**Summary: maximum shift of a host atom, outward shift of the neighbours and defect formation energy of germanium vacancies**

I calculated the maximum shift of a host atom, outward shift of the neighbours and defect formation energy of 10 germanium vacancies with r2SCAN, using GPAW, and the values are collected below.

\begin{tabular}{lrrrrr}
\hline
crystal & crystal structure & defect & max. shift of a host atom (Å) & mean outward shift of neighbours (Å) & defect formation energy (eV) \\
\hline
SiGe & I-4m2 & Ge vacancy (next to 4 Ge), cell of 29 atoms & 0.403 & -0.3 & 3.05 \\
Si6GeSn & R3m & Ge vacancy, cell of 31 atoms & 1.221 & -0.4 & 2.72 \\
GeAsSe & – & Ge vacancy (site 1 of 2), sheet, cell of 23 atoms & 0.919 & -0.6 & 2.64 \\
Si3Ge & P3m1 & Ge vacancy, cell of 35 atoms & 0.225 & -0.2 & 3.49 \\
Si7Ge & P-43m & Ge vacancy, cell of 31 atoms & 0.114 & -0.1 & 4.09 \\
SiGe5N8 & Pm & Ge vacancy (site 1 of 5), cell of 27 atoms & 0.297 & 0.0 & 9.06 \\
Ge3C & R3m & Ge vacancy (next to 1 C), cell of 27 atoms & 0.510 & 0.1 & 0.21 \\
Si5Ge3 & Cmm2 & Ge vacancy (next to 1 Ge and 3 Si), cell of 31 atoms & 0.471 & -0.3 & 3.64 \\
SiGe2 & I4\_1/amd & Ge vacancy, cell of 29 atoms & 0.359 & -0.3 & 3.61 \\
Si2GeO6 & C2 & Ge vacancy, cell of 35 atoms & 0.372 & 0.0 & 13.06 \\
\hline
\end{tabular}

The defect formation energy ranges from 0.21 eV for the Ge vacancy in Ge3C to 13.06 eV for the Ge vacancy in Si2GeO6. Crystals with a larger maximum shift of a host atom mostly have a lower defect formation energy. One exception is the Ge vacancy in Si2GeO6: its maximum shift of a host atom is larger than that of the Ge vacancy in Si3Ge (0.372 Å against 0.225 Å), yet its defect formation energy is higher (13.06 eV against 3.49 eV).

The defects are neutral, and their energies refer to atoms exchanged with the pure elements.